# Density, formation energy and mean nearest-neighbour distance in crystals that contain silicon, calculated values

Calculated data: density, formation energy and mean nearest-neighbour distance of 8 crystals that contain silicon. Method: r2SCAN+rVV10. Program: the unnamed code. The mean atomic mass is not a calculated result. It follows from the formula.

```
crystal             density (g/cm³)  mean atomic mass (u)  formation energy (eV/atom)  mean nearest-neighbour distance (Å)
SnSiO3 (P2/c)                 4.932                 38.96                      -2.336                               1.7292
SiGe3Sn4O16 (Immm)            6.502                 40.70                      -1.985                               1.8854
TiSi (Pnma)                   4.302                 37.98                      -0.826                               2.4721
Pd3PtSi3Ge (Pm)               9.249                 83.90                      -0.530                               2.4341
LiCoIrSi (P3m1)              10.811                 71.54                      -0.496                               2.3530
CoNiIrSi6 (Imm2)              6.574                 53.15                      -0.463                               2.3155
Pd6MoSi6 (P6/mmm)             7.906                 69.46                      -0.233                               2.4783
NbSi2 (P6/mmm)                5.703                 49.69                      -0.053                               2.5570
```

Mean nearest-neighbour distance and formation energy tend to rise together. Where the mean nearest-neighbour distance is larger, the formation energy is mostly higher. Compare TiSi with CoNiIrSi6. TiSi has the larger mean nearest-neighbour distance (2.4721 Å against 2.3155 Å), but its formation energy is lower (-0.826 eV/atom against -0.463 eV/atom). Formation energy ranges from -2.336 eV/atom for SnSiO3 to -0.053 eV/atom for NbSi2. The calculations say nothing about whether all these crystals can be made. Several are hypothetical.